The calculations cover 12 crystals of space group P-62m. They were run with r2SCAN in VASP. The table collects the resulting volume per atom, density, formation energy and density of states near the Fermi level.

```
crystal,volume per atom (Å³),density (g/cm³),formation energy (eV/atom),DOS within 0.2 eV of the Fermi level (states/eV per atom)
ScAgSi,17.67,5.667,-0.58,0.173
Cu2Ge,13.86,7.978,0.19,0.281
ZnNiAg,14.20,9.044,0.13,0.408
HfRhGe,16.25,12.057,-0.94,0.576
ThAlRh,20.53,9.759,-0.96,0.595
Ti3Co3Si2Ge,13.01,6.371,-0.67,0.685
Ti3Co3Si2Pb,14.34,7.513,-0.42,0.724
Ti3Co3Si2Sn,13.95,6.551,-0.55,0.725
Zr6FeTe2,21.16,7.484,-0.55,0.794
NiRuSi,12.17,8.546,-0.35,1.020
Zr6In2Ni,21.63,7.128,-0.33,1.184
Ti5Nb,17.54,5.242,0.06,1.362
```

The formation energy is highest for Cu2Ge (0.19 eV/atom). It is lowest for ThAlRh (-0.96 eV/atom). The volume per atom does not follow the formation energy in any clear way. Neither rises nor falls with the other. In Ti3Co3Si2Ge -0.67 eV/atom, Ti3Co3Si2Sn -0.55 eV/atom, Ti3Co3Si2Pb -0.42 eV/atom, one element moves down its group. At each step the formation energy increases.